A table of crystals of space group P3m1 and their density and minimum direct gap

Here are 8 crystals of space group P3m1 with their density and minimum direct gap. None of these numbers were measured. They come from PBE calculations run in GPAW 26.7.0.

| crystal | density (g/cm³) | minimum direct gap (eV) |
|---|---|---|
| ScAlO3 | 3.38 | 3.24 |
| GaInBP3 | 4.07 | 0.16 |
| Mg2CdO3 | 4.23 | 1.06 |
| CaGaGeH | 4.22 | 0.81 |
| Ga3AsN4 | 5.37 | 0.87 |
| SiC3 | 3.25 | 2.87 |
| ZnTe | 5.47 | 1.13 |
| ZrHfSiO6 | 7.17 | 2.48 |

The density ranges from 3.25 g/cm³ for SiC3 up to 7.17 g/cm³ for ZrHfSiO6. In this set, the density does not track the minimum direct gap. The two seem unrelated.

Calculations like these cannot tell whether every one of these crystals can actually be made. Some exist only on paper.